### A table of effective hole masses for crystals that contain tellurium

VASP calculations at the SCAN level supplied the effective hole masses of the 8 crystals that contain tellurium collected here. The structures themselves come from an earlier relaxation with PBE+D3(BJ). No calculation is behind the mean atomic mass. The formula of each crystal determines it.

| crystal | structure | mean atomic mass (u) | hole mass (mₑ) |
|---|---|---|---|
| Al4Te2SeS | P3m1 | 59 | 0.3 |
| Sc2TeSe2 | R3m | 75 | 0.4 |
| VReTeS3 | Pmn2_1 | 77 | 1.4 |
| Ga4Te2SeS | Pm | 81 | 0.3 |
| Ga4Te2SeS | P3m1 | 81 | 0.2 |
| ScSbTe2Se | P2_1/m | 100 | 0.3 |
| In4Te2SeS | Pm | 103 | 0.2 |
| BiSbTeSe2 | R3m | 123 | 0.1 |

Of all the crystals listed, VReTeS3 has the largest effective hole mass (1.4 mₑ) and BiSbTeSe2 the smallest effective hole mass (0.1 mₑ). As a rule, though not without exceptions, the effective hole mass is smaller where the mean atomic mass is higher. VReTeS3 and Al4Te2SeS do not fit the pattern. The mean atomic mass of VReTeS3, 77 u, is higher than that of Al4Te2SeS, 59 u, but its effective hole mass is larger: 1.4 mₑ versus 0.3 mₑ.